# Computed Fermi velocity and density of states near the Fermi level of crystals of space group R-3m

For 6 crystals of space group R-3m we computed the Fermi velocity and density of states near the Fermi level at the BLYP level in SIESTA 5.4.2. The results are given in the following table. All calculations start from structures relaxed with PBEsol. The mean atomic mass in the table comes straight from the formula, not from the calculations.

```
crystal  mean atomic mass (u)  mean Fermi velocity (×10⁵ m/s)  DOS within 0.2 eV of the Fermi level (states/eV per atom)
NiPd                    82.56                           2.944                                                        1.5
NiPt                   126.89                           3.415                                                        1.4
NiRu                    79.88                           3.720                                                        1.3
CoNi                    58.81                           3.526                                                        1.1
GeBiTe2                134.20                           9.648                                                        0.5
Ag3Au                  130.15                          13.906                                                        0.2
```

On the whole, the density of states near the Fermi level goes down as the Fermi velocity goes up: where the Fermi velocity is higher, the density of states near the Fermi level is mostly lower. For NiRu against CoNi it works the other way: the higher Fermi velocity belongs to NiRu (3.720 ×10⁵ m/s against 3.526 ×10⁵ m/s), but the density of states near the Fermi level of NiRu is higher (1.3 states/eV per atom against 1.1 states/eV per atom). Looking at the density of states near the Fermi level, NiPd comes out on top with 1.5 states/eV per atom, and Ag3Au comes last with 0.2 states/eV per atom.